Computed elastic constant C12 and density of selected crystals of space group P-62m

Calculations with PET-OMat-S in UPET 0.3.1 were carried out for 8 crystals of space group P-62m, and the resulting elastic constant C12 and density are collected below.

| crystal | C12 (GPa) | density (g/cm³) |
|---|---|---|
| Co2NiPtAs2 | 248.51 | 10.8 |
| TaC | 192.07 | 13.1 |
| Ti3P2S3 | 107.85 | 3.7 |
| Ti3Ni3SiGe2 | 102.16 | 6.7 |
| TiTaSi | 95.21 | 9.0 |
| V3As2Se3 | 82.51 | 6.3 |
| Ca3Ag3SbAs2 | 27.84 | 5.7 |
| K5LiSe3 | 20.52 | 2.2 |

The density and the elastic constant C12 tend to rise together, with a higher density usually accompanied by a higher elastic constant C12. The tendency does not hold for TiTaSi compared with Ti3P2S3. With density values of 9.0 g/cm³ and 3.7 g/cm³, their elastic constants C12 are 95.21 GPa and 107.85 GPa, so the elastic constant C12 of TiTaSi is lower. Values of the elastic constant C12 range from 20.52 GPa for K5LiSe3 to 248.51 GPa for Co2NiPtAs2.